### Crystals of space group I4_1md: density, Debye temperature and elastic constant C13

Here we turn to 12 crystals of space group I4_1md. Their density, Debye temperature and elastic constant C13, as calculated with PET-MAD-S 1.6 in UPET, are listed in the table that follows.

<table>
<tr><th>crystal</th><th>density (g/cm³)</th><th>elastic Debye temperature (K)</th><th>C13 (GPa)</th></tr>
<tr><td>TaP</td><td>11.2</td><td>391</td><td>109.3</td></tr>
<tr><td>B2TeS2</td><td>4.2</td><td>502</td><td>27.9</td></tr>
<tr><td>Ga2TeSe2</td><td>4.9</td><td>210</td><td>11.3</td></tr>
<tr><td>NaLuSeS</td><td>5.7</td><td>305</td><td>19.7</td></tr>
<tr><td>NbP</td><td>6.4</td><td>512</td><td>114.6</td></tr>
<tr><td>MoP</td><td>7.3</td><td>529</td><td>126.6</td></tr>
<tr><td>In2TeS2</td><td>4.4</td><td>173</td><td>10.3</td></tr>
<tr><td>LuAgSeS</td><td>7.4</td><td>236</td><td>48.9</td></tr>
<tr><td>NbAs</td><td>7.9</td><td>419</td><td>107.5</td></tr>
<tr><td>Ga2TeS2</td><td>4.3</td><td>257</td><td>15.4</td></tr>
<tr><td>TaAs</td><td>12.3</td><td>350</td><td>96.1</td></tr>
<tr><td>WP</td><td>12.3</td><td>412</td><td>179.7</td></tr>
</table>

The table suggests that the elastic constant C13 generally follows the density: crystals whose density is higher mostly have an elastic constant C13 that is higher too. TaAs is one case that doesn't fit. Its density of 12.3 g/cm³ is higher than the 7.3 g/cm³ of MoP. Its elastic constant C13 of 96.1 GPa is lower than the 126.6 GPa of MoP. The 4 crystals that contain tellurium have a mean density of 4.5 g/cm³, while the remaining ones average 8.8 g/cm³. Although the density of MoP, 7.3 g/cm³, is close to that of LuAgSeS, 7.4 g/cm³, the elastic constant C13 of the two is clearly different: 126.6 GPa against 48.9 GPa.